### Crystals that contain gallium: formation energy, mean nearest-neighbour distance and band gap

I used VASP with PBEsol to calculate the formation energy, mean nearest-neighbour distance and band gap of 10 crystals that contain gallium, and the table lists the results.

| crystal | structure | formation energy (eV/atom) | mean nearest-neighbour distance (Å) | band gap (eV) |
|---|---|---|---|---|
| YZnGaO4 | R3m | -2.434 | 1.9829 | 2.29 |
| Al2Ga3InN6 | P1 | -0.796 | 1.9240 | 2.03 |
| GaNO4 | I-4 | -0.719 | 1.4596 | 4.24 |
| Al4GaInAs2P4 | C2 | -0.437 | 2.4006 | 1.33 |
| Ga2Tl2Te3Se | Cmcm | -0.373 | 2.7495 | 0.29 |
| ZrGa2Fe2 | I4/mmm | -0.293 | 2.4889 | 0.00 |
| Ga3P2N | P3m1 | -0.254 | 2.1529 | 0.00 |
| Ga2InBAs4 | Pm | -0.046 | 2.2933 | 0.00 |
| Mn12Al3Ga | Im-3m | -0.003 | 2.5373 | 0.00 |
| GaInTlSb3 | Imm2 | 0.009 | 2.7565 | 0.00 |

At 0.009 eV/atom, the formation energy of GaInTlSb3 is the highest in the set. The lowest formation energy belongs to YZnGaO4, with -2.434 eV/atom. A larger band gap usually goes with a lower formation energy in this table. Compared with YZnGaO4, GaNO4 has a larger band gap, 4.24 eV against 2.29 eV. Its formation energy, however, is higher: -0.719 eV/atom for GaNO4 and -2.434 eV/atom for YZnGaO4.